For this exercise we took 6 crystals that contain carbon and calculated their exciton binding energy and refractive index at 589 nm with excitons with HSE06+BSE, using VASP. The results are in the table. All structures had been relaxed with rVV10 before we ran the calculations described here. Note for beginners: the mean atomic mass was obtained from the chemical formula alone, not from the calculations.

| crystal | binding energy of the lowest direct exciton (eV) | refractive index at 589 nm, with excitons | mean atomic mass (u) |
|---|---|---|---|
| PbH9C3I (P2_1/m) | 0.87 | 2.3 | 27.1 |
| H3CI (P2_1/c) | 1.40 | 2.0 | 28.4 |
| H3CBr (P2_1/c) | 2.04 | 1.8 | 19.0 |
| H4CSN2 (P2_12_12) | 2.05 | 2.0 | 9.5 |
| H3CCl (P2_1/c) | 2.46 | 1.7 | 10.1 |
| H3CF (P2_1/c) | 3.57 | 1.5 | 6.8 |

Of all the crystals, PbH9C3I had the highest refractive index at 589 nm with excitons (2.3), while H3CF had the lowest (1.5). As a rule, a larger exciton binding energy went along with a lower refractive index at 589 nm with excitons in this table. The rule was a tendency, and it had exceptions. The trend breaks for H4CSN2 and H3CBr. Although the exciton binding energy of H4CSN2 is larger (2.05 eV, compared with 2.04 eV for H3CBr), the refractive index at 589 nm with excitons of H4CSN2 is higher (2.0, compared with 1.8). We then looked at a series in which one element moved down its group while the rest stayed the same: H3CF 1.5, H3CCl 1.7, H3CBr 1.8, H3CI 2.0. Here the refractive index at 589 nm with excitons rose each time.